### Crystals of space group P2_1/c: formation energy and maximum atomic spin moment

Calculations with PBE+U, run in VASP, supply the formation energy and maximum atomic spin moment of the 12 crystals of space group P2_1/c in the table.

\begin{tabular}{lrr}
\hline
crystal & formation energy (eV/atom) & max. spin moment of an atom (μB) \\
\hline
Fe2Co2Bi2O9 & -1.54 & 4.27 \\
Gd2MnNiO6 & -2.80 & 6.85 \\
NiSO3F & -1.62 & 1.80 \\
Na3FeO3 & -1.72 & 4.13 \\
V2BeO4 & -2.70 & 1.88 \\
MnCuF5 & -2.32 & 3.93 \\
Li2CoS2O8 & -2.06 & 2.77 \\
Fe3P2O8 & -2.31 & 3.76 \\
Lu2VNiO6 & -3.07 & 1.77 \\
Fe2NiAs2O8 & -1.66 & 3.75 \\
RbMnF4 & -2.96 & 3.87 \\
CoSn2As2O10 & -1.77 & 2.73 \\
\hline
\end{tabular}

Knowing the maximum atomic spin moment of a crystal here tells little about its formation energy.